# Calculated effective hole mass, effective electron mass and band gap across crystals that contain tin

The table below lists effective hole mass, effective electron mass and band gap for 11 crystals that contain tin, all calculated with GLLB-SC in GPAW. The structures used here had already been relaxed with rVV10.

| crystal | structure | hole mass (mₑ) | electron mass (mₑ) | band gap (eV) |
|---|---|---|---|---|
| Ge2Sn2TeS5 | P2_1 | 1.27 | 0.961 | 1.9 |
| CdSnO2 | P4/nmm | 0.88 | 0.556 | 1.8 |
| GeSn3I8 | R-3m | 0.85 | 0.377 | 2.7 |
| Ge2SnPbSe3S | Cm | 0.79 | 0.357 | 1.5 |
| Ge4Sn2Pb2SeS7 | Cm | 0.79 | 0.365 | 1.8 |
| Ge4Sn4Te9S3 | P1 | 0.73 | 0.323 | 0.7 |
| Ge2Sn2Te3S3 | P2_1 | 0.65 | 0.453 | 0.6 |
| Ge3SnTeSe3 | Pm | 0.41 | 0.296 | 0.8 |
| GeSnBi4Se8 | C2/m | 0.22 | 0.175 | 0.8 |
| SnPb3TeSe3 | Pm | 0.15 | 0.184 | 0.6 |
| Sn3Pb3Te3SeS2 | Cm | 0.13 | 0.165 | 0.7 |

The effective hole mass and the band gap tend to go up together: where the effective hole mass is larger, the band gap is mostly larger as well. Look at Ge4Sn4Te9S3 and Ge3SnTeSe3 to see that the rule is not strict: Ge4Sn4Te9S3 has a larger effective hole mass (0.73 mₑ against 0.41 mₑ), but a smaller band gap (0.7 eV against 0.8 eV). Likewise, when we compare Ge2Sn2Te3S3 with GeSnBi4Se8, we see a larger effective hole mass for Ge2Sn2Te3S3 (0.65 mₑ vs. 0.22 mₑ) together with a smaller band gap (0.6 eV vs. 0.8 eV). A mean band gap of 0.9 eV holds for the 6 crystals that contain tellurium, while the rest average 1.7 eV.